Here we compare 10 crystals of space group I4/mcm. We calculate their volume per atom and density with SevenNet-l3i5, using SevenNet. The formula gives the mean atomic mass directly, independent of the calculations.

```
crystal  volume per atom (Å³)  density (g/cm³)  mean atomic mass (u)
AuPb2                  27.014             12.5                203.79
PdPb2                  24.443             11.8                173.61
Hf2Ni                  17.887             12.9                138.56
WP2                    14.644              9.3                 81.93
Zr2Si                  19.506              6.0                 70.18
ScInO3                 12.987              5.3                 41.55
MnSi2                  12.532              4.9                 37.04
ScGaO3                 10.556              5.1                 32.54
MgGeO3                  9.901              4.9                 28.99
ScAlO3                  9.607              4.1                 23.99
```

On the whole, the crystals with the higher mean atomic mass also have the larger volume per atom. Compare Hf2Ni and Zr2Si. The mean atomic mass of Hf2Ni is higher, 138.56 u against 70.18 u, but its volume per atom is smaller: 17.887 Å³ against 19.506 Å³. The mean volume per atom comes to 10.763 Å³ for the 4 crystals that contain oxygen, against 19.338 Å³ for the rest.